The values of Fermi velocity and density of states near the Fermi level in the table come from LDA calculations in PySCF 2.15.1 on 7 crystals of the CdI2 type that contain sulfur. The crystal structures stem from an earlier PBE+D3(BJ) relaxation.

```
crystal  mean Fermi velocity (×10⁵ m/s)  DOS within 0.2 eV of the Fermi level (states/eV per atom)
TaS2                                6.0                                                        0.4
NbS2                                4.8                                                        0.5
WS2                                 4.7                                                        0.4
PdS2                                4.4                                                        0.3
MoS2                                3.9                                                        0.4
TiS2                                3.6                                                        0.2
RuS2                                2.3                                                        1.3
```

Sorting by the Fermi velocity leaves the density of states near the Fermi level without any clear pattern. The table places RuS2 at the top in density of states near the Fermi level, with 1.3 states/eV per atom, and TiS2 at the bottom, with 0.2 states/eV per atom.